We calculated the surface energy and mean nearest-neighbour distance of 8 films with (100) faces with PET-MAD-S 1.6+D3(BJ), using UPET. The table collects the results.

```
crystal         crystal structure    film  surface energy (J/m²)  mean nearest-neighbour distance (Å)
GeSnO4(100)                  Cmmm   6.5 Å                  1.306                                1.884
ZnGeN2(100)                Pna2_1  13.6 Å                  2.078                                1.853
Zn4CdSe4S(100)               Imm2   6.0 Å                  0.608                                2.373
YSc4N5(100)                  I4/m   7.2 Å                  2.081                                2.100
TiO2(100)                    Pbcn   9.2 Å                  1.735                                1.833
BaZnPF(100)                P4/nmm   8.3 Å                  0.867                                2.453
HfO2(100)                P4_2/nmc  14.4 Å                  1.579                                2.033
GaB2As3(100)                 Imm2   5.4 Å                  1.179                                2.101
```

Crystals with a higher surface energy mostly have a smaller mean nearest-neighbour distance. GeSnO4(100) and YSc4N5(100) are one counterexample. The surface energy of YSc4N5(100) (2.081 J/m²) is higher than that of GeSnO4(100) (1.306 J/m²), but the mean nearest-neighbour distance of YSc4N5(100) (2.100 Å) is larger than that of GeSnO4(100) (1.884 Å). The surface energy ranges from 0.608 J/m² for Zn4CdSe4S(100) up to 2.081 J/m² for YSc4N5(100).